Crystals of four elements: refractive index, mean nearest-neighbour distance, maximum zone-centre phonon frequency without LO shift and effective electron mass

What follows are calculated refractive index, mean nearest-neighbour distance, maximum zone-centre phonon frequency without LO shift and effective electron mass for 9 crystals of four elements. I did the calculations in the unnamed plane-wave code at the r2SCAN level.

```
crystal	structure	long-wavelength refractive index	mean nearest-neighbour distance (Å)	max. phonon at Γ, no LO shift (cm⁻¹)	electron mass (mₑ)
KMg2GaS4	I-42m	2.037	2.421	359.97	0.284
BeAg2GeS4	I-4	2.540	2.241	512.27	0.239
BeCd2Se2S	I-4m2	2.431	2.417	485.68	0.170
Li2PNO2	Cmc2_1	1.689	1.696	1108.82	0.583
Cs2LiYCl6	Fm-3m	1.676	2.834	281.16	1.406
Mg2GeSnO6	C2/m	1.932	1.978	715.14	0.291
ZrHf2Pb3O9	Pmm2	2.348	2.135	728.30	0.331
YScV2O8	I-4	2.249	1.816	841.55	2.147
GaAuSiSe4	I-4	2.812	2.359	410.69	0.172
```

The effective electron mass ranges from 0.170 mₑ for BeCd2Se2S up to 2.147 mₑ for YScV2O8. As far as I can see, effective electron mass tends to drop as refractive index rises in this set. Compare ZrHf2Pb3O9 with KMg2GaS4. The refractive index of ZrHf2Pb3O9 is 2.348, that of KMg2GaS4 2.037, but the effective electron mass of ZrHf2Pb3O9, 0.331 mₑ, is larger than that of KMg2GaS4, 0.284 mₑ. The effective electron mass of Li2PNO2 is 0.583 mₑ and that of Cs2LiYCl6 is 1.406 mₑ, even though their refractive indices are nearly equal (1.689 and 1.676). Among the 3 crystals that contain sulfur, the mean effective electron mass is 0.231 mₑ, compared with 0.822 mₑ for the remaining ones.